The work function and net spin moment per atom of 9 single layers follow, all computed in Quantum ESPRESSO with LDA. Structure relaxation precedes these calculations and uses PBE.

| crystal | work function (eV) | net moment per atom (μB) |
|---|---|---|
| CdCoBr4 | 6.11 | 0.50 |
| VCl3 | 5.94 | 0.50 |
| FeCl2 | 5.68 | 1.33 |
| CrSe2 | 5.66 | 0.70 |
| CdFeBr4 | 5.50 | 0.67 |
| FeBr2 | 5.43 | 1.33 |
| TiCl3 | 5.35 | 0.25 |
| FeI2 | 5.19 | 1.33 |
| CrPTe4 | 5.03 | 0.45 |

The work function and the net spin moment per atom show no clear relation here. With almost equal work functions (5.68 eV and 5.66 eV), FeCl2 and CrSe2 still differ clearly in net spin moment per atom: 1.33 μB against 0.70 μB.